# Results for point defects in crystals that contain aluminium: maximum atomic spin moment and maximum gap near the Fermi level

The table lists the maximum atomic spin moment and maximum gap near the Fermi level of 8 point defects in crystals that contain aluminium, which we calculate with rSCAN in VASP 6.6.1. All structures have already been relaxed with PBEsol, and we use them as they are.

\begin{tabular}{lrrrr}
\hline
crystal & crystal structure & defect & max. spin moment of an atom (μB) & max. gap near the Fermi level (eV) \\
\hline
Y2AlN3 & R3 & N vacancy (next to 1 Al and 3 Y), cell of 23 atoms & 0.17 & 0.9 \\
Al2SeS & – & Al-on-Se antisite, sheet, cell of 36 atoms & 0.06 & 1.0 \\
AlN & wurtzite & C-doped, +0.75\% biaxial strain in the (0001) plane, cell of 36 atoms & 0.31 & 3.5 \\
AlInAsP & R3m & In-on-P antisite, cell of 28 atoms & 0.32 & 0.6 \\
Al3InO6 & R3 & Pb-doped, cell of 40 atoms & 0.27 & 2.0 \\
ScAlGa2N4 & Pm & Pb-doped, cell of 32 atoms & 0.21 & 1.6 \\
Al3GaB2N6 & P31m & B vacancy, cell of 35 atoms & 0.50 & 2.6 \\
Al2B3N5 & R3m & B vacancy (site 3 of 3), cell of 39 atoms & 0.60 & 0.9 \\
\hline
\end{tabular}

The maximum atomic spin moment does not follow the maximum gap near the Fermi level in any clear way in this set. The Al-on-Se antisite in Al2SeS gives the smallest maximum atomic spin moment we find in this table, 0.06 μB, while the B vacancy in Al2B3N5 gives the largest maximum atomic spin moment, 0.60 μB.